### Tabulated band gaps of crystals that contain gallium

For 10 crystals that contain gallium, the band gaps were calculated with WC in FLEUR MaX-R8.1. The results are given in the following table. All crystal structures had been relaxed with PBE before the present calculations were made. The mean atomic mass is included for reference. It is determined by the formula, not by the calculations.

| crystal | structure | mean atomic mass (u) | band gap (eV) |
|---|---|---|---|
| Ga4As3N | Cmmm | 65 | 0.000 |
| Ga5Mo2 | P4/mbm | 77 | 0.000 |
| AlGa2As3 | P3m1 | 65 | 0.404 |
| TiGa6W | C2/m | 81 | 0.000 |
| Ga2AsP | P-4m2 | 61 | 0.691 |
| GaP | zinc blende | 50 | 1.468 |
| AlGaO3 | R32 | 29 | 3.663 |
| GaN | wurtzite | 42 | 1.642 |
| Ga3InN4 | Pm-3m | 48 | 0.000 |
| Ti6GaBSb | P-6 | 54 | 0.000 |

In general, crystals with a larger band gap have a lower mean atomic mass, although the relation is not strict. One exception is AlGa2As3, compared with Ga3InN4. Although the band gap of AlGa2As3 is larger (0.404 eV against 0.000 eV), its mean atomic mass (65 u) is higher than that of Ga3InN4 (48 u).